## Results for crystals that contain platinum: density of states near the Fermi level and volume per atom

Here we have 17 crystals that contain platinum. Their density of states near the Fermi level and volume per atom were computed with PBE, using VASP 6.6.1. The mean atomic mass simply comes from the formula and is not an output of the calculations.

| crystal | structure | mean atomic mass (u) | DOS within 0.2 eV of the Fermi level (states/eV per atom) | volume per atom (Å³) |
|---|---|---|---|---|
| LuPt3 | Cu3Au type | 190 | 0.707 | 17.056 |
| CdPt5As | P4/mmm | 166 | 0.444 | 16.800 |
| TiHgPt2 | Heusler | 160 | 0.709 | 17.017 |
| SrPt2 | cubic Laves | 159 | 0.681 | 20.396 |
| InAuPtSn | P3m1 | 156 | 0.458 | 22.000 |
| PtMo | CsCl type | 146 | 1.718 | 15.990 |
| TiZnPt2 | Heusler | 126 | 0.695 | 15.325 |
| FePt | P4/mmm | 125 | 0.664 | 13.986 |
| NiPtRu2 | P3m1 | 114 | 1.338 | 13.678 |
| Zr2ZnPt | P4mm | 111 | 0.625 | 18.917 |
| FeNiPdPt | Pmmm | 104 | 0.878 | 13.634 |
| TiPtSi | F222 | 90 | 0.863 | 15.277 |
| Ti2CuPt | P4/mmm | 89 | 1.262 | 15.278 |
| AlCoNiPt | P4mm | 85 | 1.048 | 12.616 |
| Al3AgPtRh | P4mm | 81 | 0.369 | 14.940 |
| Be2PtRu | P4/mmm | 79 | 0.622 | 11.101 |
| Al3Pt | C2/m | 69 | 0.327 | 15.596 |

The volume per atom and the mean atomic mass move in the same direction for most of these crystals, with a larger volume per atom generally meaning a higher mean atomic mass. Look at Al3Pt and NiPtRu2 to see that the rule is not strict: Al3Pt has a larger volume per atom (15.596 Å³ against 13.678 Å³), but a lower mean atomic mass (69 u against 114 u). Averaged over the 3 crystals that contain nickel, the volume per atom is 13.309 Å³, compared with 16.406 Å³ for the rest. At one end of the volume per atom range we find InAuPtSn with 22.000 Å³, and at the other end Be2PtRu with 11.101 Å³. TiZnPt2 and Al3Pt have nearly the same volume per atom (15.325 Å³ and 15.596 Å³), but clearly different mean atomic masses: 126 u against 69 u. These calculations say nothing about whether every crystal here can actually be made. Some are known only on paper.